### Crystals that contain selenium: density, band gap and volume per atom

Calculated density, band gap and volume per atom are tabulated for 12 crystals that contain selenium. Calculations were done with LAK in VASP.

| crystal | structure | density (g/cm³) | band gap (eV) | volume per atom (Å³) |
|---|---|---|---|---|
| Mg2SeS | P3m1 | 2.700 | 3.9 | 24.54 |
| BeSe | zinc blende | 4.154 | 3.6 | 17.58 |
| ZnAlGaSe4 | I-4 | 4.492 | 2.8 | 25.24 |
| Ca2TeSe | P4/mmm | 3.943 | 2.4 | 30.18 |
| BeCdSe2 | P-4m2 | 4.948 | 2.2 | 23.44 |
| ZnSe | wurtzite | 5.034 | 2.2 | 23.81 |
| ScZnAsSe | R3m | 4.099 | 2.1 | 26.76 |
| Mg6TeSe5 | C2/m | 4.237 | 2.0 | 21.82 |
| MgZnSe2 | R-3m | 5.079 | 1.0 | 20.24 |
| Mg3Te2Se | Immm | 4.511 | 1.0 | 24.98 |
| ZrSe | WC type | 6.776 | 0.0 | 20.85 |
| SrSnSe3 | cubic perovskite | 4.862 | 0.0 | 30.28 |

A tendency is seen: as the band gap rises, the density mostly falls. Against this trend, the density of ZnAlGaSe4 (4.492 g/cm³) is higher than that of ScZnAsSe (4.099 g/cm³), even though the band gap of ZnAlGaSe4 (2.8 eV) is larger than that of ScZnAsSe (2.1 eV). One more exception concerns ZnSe and Mg3Te2Se. The band gap is larger for ZnSe (2.2 eV) than for Mg3Te2Se (1.0 eV), while the density of ZnSe (5.034 g/cm³) is higher than that of Mg3Te2Se (4.511 g/cm³).